**Crystals that contain tellurium: mean nearest-neighbour distance, maximum zone-centre phonon frequency without LO shift and formation energy**

For 6 crystals that contain tellurium we tabulate the mean nearest-neighbour distance, maximum zone-centre phonon frequency without LO shift and formation energy. These are computed results, obtained with r2SCAN using VASP 6.6.1. The mean atomic mass in the table is not a calculated result. It follows directly from the chemical formula.

| crystal | mean atomic mass (u) | mean nearest-neighbour distance (Å) | max. phonon at Γ, no LO shift (cm⁻¹) | formation energy (eV/atom) |
|---|---|---|---|---|
| InTe (rock salt) | 121 | 3.12 | 82.30 | -0.3938 |
| SnPbTeS (Pmmn) | 121 | 2.98 | 167.79 | -0.4302 |
| MgMn3Te4 (P-43m) | 87 | 2.77 | 239.63 | -0.6885 |
| TlAgTe (Pnma) | 147 | 3.00 | 127.33 | -0.2639 |
| CaPdTe (I4_1md) | 91 | 2.82 | 197.35 | -1.1447 |
| GeTe (R3m) | 100 | 2.81 | 156.83 | -0.0333 |

The mean nearest-neighbour distance ranges from 2.77 Å for MgMn3Te4 up to 3.12 Å for InTe. The mean atomic mass and the mean nearest-neighbour distance tend to rise together: a higher mean atomic mass mostly goes with a larger mean nearest-neighbour distance. Compare TlAgTe with InTe. The mean atomic mass is 147 u for TlAgTe and 121 u for InTe, so TlAgTe has the higher mean atomic mass, but its mean nearest-neighbour distance is smaller: 3.00 Å against 3.12 Å.